**Record of minimum direct gap and mean nearest-neighbour distance for crystals that contain oxygen**

This entry records the minimum direct gap and mean nearest-neighbour distance of 13 crystals that contain oxygen. The values came from PBE+D3(BJ) calculations run in CP2K 2026.2.

```
crystal	structure	minimum direct gap (eV)	mean nearest-neighbour distance (Å)
CdH2O2	P-3m1	2.02	1.25
SiGeO4	I4_1md	2.59	1.80
Li2GeO3	Cmc2_1	3.73	1.81
BaInBO3F2	P-62c	3.92	1.86
MgGeO3	R-3	3.59	1.92
Ga3InO6	Cm	1.33	1.93
GeSnO4	I-4m2	1.29	1.95
Li7AgO4	P-43m	2.65	2.02
ZnSnO2	I4mm	1.25	2.12
CaSn2PbO6	Pmm2	1.80	2.13
Bi4S3O3	C2	0.99	2.42
K6IBrO2	P4/mmm	0.98	2.82
K3IO	Pm-3m	1.11	2.86
```

- Crystals with a larger mean nearest-neighbour distance mostly had a smaller minimum direct gap.
- BaInBO3F2 and CdH2O2 were one exception. Although BaInBO3F2 had the larger mean nearest-neighbour distance (1.86 Å, against 1.25 Å for CdH2O2), its minimum direct gap of 3.92 eV was larger than the 2.02 eV of CdH2O2.
- Another exception was found for MgGeO3 and SiGeO4. MgGeO3 showed a larger mean nearest-neighbour distance than SiGeO4, 1.92 Å against 1.80 Å, while its minimum direct gap was larger, 3.59 eV against 2.59 eV.
- MgGeO3 and GeSnO4 had nearly the same mean nearest-neighbour distance (1.92 Å and 1.95 Å) but clearly different values of minimum direct gap (3.59 eV and 1.29 eV).
- At the top of the range for minimum direct gap stood BaInBO3F2 with 3.92 eV, and at the bottom stood K6IBrO2 with 0.98 eV.
- The 4 crystals that contain germanium had a mean minimum direct gap of 2.80 eV. The others had a mean of 1.78 eV.